We calculated the distance to the site's neighbours and maximum gap near the Fermi level of 13 point defects in crystals that contain aluminium with PBEsol. The runs were done in the unnamed code. The table below collects the results.

```
crystal        crystal structure                                            defect  mean distance to neighbours (Å)  max. gap near the Fermi level (eV)
AlBO3                       R-3c                        Sn-doped, cell of 40 atoms                           2.1867                               3.076
AlGaIn2P4                     Cm                                           12.5% C                           2.1182                               0.950
SrAl4O7                     C2/c                        Cd-doped, cell of 48 atoms                           2.1270                               3.613
AlN                     wurtzite  2.78% Pb, +1% biaxial strain in the (0001) plane                           2.2358                               2.231
Zn3Al2Se6                     R3                         I-doped, cell of 44 atoms                           2.8928                               1.785
ZnAlGaO4                    Imma                        In-doped, cell of 28 atoms                           2.0810                               2.453
Al5In2Sb6As                   Cm                        Ga-doped, cell of 28 atoms                           2.6501                               0.478
AlGaInP3                      C2                        Ge-doped, cell of 36 atoms                           2.4013                               1.032
Al3In4Sb7                     Cm                        Bi-doped, cell of 42 atoms                           2.8568                               0.247
ScAl2InO6                     R3                        Zn-doped, cell of 40 atoms                           2.0587                               3.253
AlCuSe2                    I-42d                                            10% Ag                           2.5705                               0.917
ZnAl2O4                   spinel                         P-doped, cell of 28 atoms                           2.2650                               1.595
Al3In3SbAs3P2               P31m                        Ga-doped, cell of 36 atoms                           2.4949                               0.692
```

We observe an inverse trend between the distance to the site's neighbours and the maximum gap near the Fermi level. Exceptions may occur. I-doped Zn3Al2Se6 and Ga-doped Al3In3SbAs3P2 form an exception. I-doped Zn3Al2Se6 leads in distance to the site's neighbours, with 2.8928 Å against 2.4949 Å. Its maximum gap near the Fermi level is larger nonetheless, with 1.785 eV against 0.692 eV. The 5 crystals that contain oxygen have a mean maximum gap near the Fermi level of 2.798 eV. The remaining crystals average 1.041 eV.